Screening films with (001) faces by electron affinity, ionisation energy and band gap

Here we give the electron affinity, ionisation energy and band gap for 14 films with (001) faces. These are calculated values, obtained with r2SCAN in VASP 6.6.1. The structures were not relaxed with the method used for these calculations. They come from an earlier relaxation with PBEsol.

\begin{tabular}{lrrrrr}
\hline
crystal & crystal structure & film & electron affinity (eV) & ionisation energy (eV) & band gap (eV) \\
\hline
CdSb(001) & Pbca & 8.5 Å & 3.8 & 4.647 & 0.9 \\
SiGe(001) & C2/c & 13.9 Å, H-capped & 3.7 & 4.873 & 1.2 \\
Si(001) & diamond & 9.5 Å, H-capped & 3.7 & 5.257 & 1.5 \\
AgCl(001) & rock salt & 10.9 Å & 4.0 & 5.604 & 1.6 \\
InI(001) & – & 12 Å, In at the surface & 3.5 & 5.258 & 1.7 \\
NiWO4(001) & P2/c & 4.9 Å & 5.3 & 7.227 & 1.9 \\
Na3PS4(001) & – & 14 Å, S at the surface & 3.1 & 6.017 & 2.9 \\
SrO(001) & rock salt & 15.4 Å & 0.7 & 3.728 & 3.0 \\
ZrO2(001) & – & 8 Å, Zr at the surface & 1.9 & 5.385 & 3.5 \\
CsI(001) & rock salt & 11.4 Å & 1.1 & 5.691 & 4.6 \\
CsBr(001) & rock salt & 3.6 Å & 0.9 & 5.769 & 4.9 \\
AlHO2(001) & Pa-3 & 11.9 Å & 2.3 & 7.305 & 5.0 \\
KSbF6(001) & Fm-3m & 9.0 Å & 4.0 & 10.273 & 6.3 \\
MgF2(001) & rutile & 7.6 Å & 1.4 & 8.213 & 6.9 \\
\hline
\end{tabular}

Sorting the table by band gap shows the ionisation energy mostly increasing along with it. Compare SrO(001) and AgCl(001). The band gap of SrO(001) (3.0 eV) is larger than that of AgCl(001) (1.6 eV), but the ionisation energy of SrO(001) (3.728 eV) is lower than that of AgCl(001) (5.604 eV). KSbF6(001) has the highest ionisation energy in the set, at 10.273 eV, while the lowest ionisation energy belongs to SrO(001), at 3.728 eV.